**Crystals of four elements: calculated formation energy and minimum direct gap**

I calculated formation energy and minimum direct gap for 15 crystals of four elements with PBE, using VASP. The results are collected in the table below. The column with the mean atomic mass comes from the formulas, not from the calculations.

```
crystal	formation energy (eV/atom)	mean atomic mass (u)	minimum direct gap (eV)
Li3Cu3AsN (Pmmm)	0.0404	38	0.60
Cs2Zn3TeN2 (P6/mmm)	-0.1511	77	0.42
Zn4PTe2Br (Pmm2)	-0.4432	78	0.87
Be4CdSe4S (Imm2)	-0.7517	50	2.77
Y2AlGa2N5 (I4mm)	-0.7754	41	0.45
LiGaIr4O8 (F-43m)	-0.7796	70	0.30
YSc4GaN6 (C2)	-1.4883	35	1.33
Li4H3ClO3 (P2_1/m)	-1.6392	10	4.69
YSc8InN10 (P-1)	-1.6444	35	0.93
Ca2ZrTeO6 (C2/m)	-2.5141	39	2.09
Sc4PClO4 (C2/m)	-2.8245	31	1.07
ZrHf2SnO8 (R3m)	-2.9302	58	3.00
La2AlGaO6 (P4/mmm)	-2.9604	47	3.60
NaTiTlF6 (F-43m)	-2.9917	43	3.81
CsCaLiF4 (P4/mmm)	-3.0413	37	4.46
```

Of all the crystals, Li4H3ClO3 has the largest minimum direct gap, at 4.69 eV, and LiGaIr4O8 has the smallest, at 0.30 eV. In most cases a higher formation energy goes along with a smaller minimum direct gap. An exception is Be4CdSe4S: its formation energy (−0.7517 eV/atom) is higher than that of YSc8InN10 (−1.6444 eV/atom), yet its minimum direct gap (2.77 eV) is larger than that of YSc8InN10 (0.93 eV). I separated the 5 crystals that contain nitrogen from the rest. Their mean minimum direct gap is 0.75 eV, that of the rest 2.67 eV. A pair with similar formation energy but distinct minimum direct gap is Li4H3ClO3 (−1.6392 eV/atom, 4.69 eV) and YSc8InN10 (−1.6444 eV/atom, 0.93 eV).